This table gives calculated defect formation energy and outward shift of the neighbours for 11 caesium vacancies. The method is PBEsol, and the calculations were done in VASP.

| crystal | crystal structure | defect | defect formation energy (eV) | mean outward shift of neighbours (Å) |
|---|---|---|---|---|
| Cs2BrCl | P4/mmm | Cs vacancy, cell of 31 atoms | 4.55 | 0.12 |
| CsCl | rock salt | Cs vacancy, cell of 31 atoms | 5.21 | 0.18 |
| Cs2SbCl6 | I4_1/amd | Cs vacancy, cell of 35 atoms | 3.98 | 0.06 |
| Cs2PdCl4 | P4/mmm | Cs vacancy, cell of 27 atoms | 4.68 | 0.08 |
| Cs4LiFeBr8 | P4/mmm | Cs vacancy, cell of 27 atoms | 4.26 | 0.12 |
| Cs5Br2Cl3 | Cmmm | Cs vacancy (site 2 of 3), cell of 29 atoms | 4.57 | 0.11 |
| CsTiF3 | cubic perovskite | Cs vacancy, cell of 39 atoms | 0.44 | 0.01 |
| Cs2PdI6 | Fm-3m | Cs vacancy, cell of 35 atoms | 4.05 | -0.02 |
| CsBC7 | Amm2 | Cs vacancy, cell of 35 atoms | 1.93 | -0.03 |
| CsOs2O6 | Fd-3m | Cs vacancy, cell of 35 atoms | 3.69 | 0.06 |
| CsI | rock salt | Cs vacancy, cell of 31 atoms | 4.45 | 0.14 |

- The outward shift of the neighbours ranges from -0.03 Å for the Cs vacancy in CsBC7 to 0.18 Å for the Cs vacancy in CsCl.
- There is a broad trend in the table. A larger outward shift of the neighbours tends to go with a higher defect formation energy, though not in every case.
- Not every crystal fits. The Cs vacancy in CsI has the larger outward shift of the neighbours (0.14 Å, against 0.08 Å for the Cs vacancy in Cs2PdCl4) but the lower defect formation energy (4.45 eV, against 4.68 eV).
- The Cs vacancy in CsOs2O6 and the Cs vacancy in Cs2PdI6 also go against the tendency. The Cs vacancy in CsOs2O6 has the larger outward shift of the neighbours (0.06 Å against -0.02 Å), yet its defect formation energy is lower than that of the Cs vacancy in Cs2PdI6: 3.69 eV against 4.05 eV.
- Crystals that contain chlorine, 5 in all, average 0.11 Å in outward shift of the neighbours, against 0.05 Å for the rest.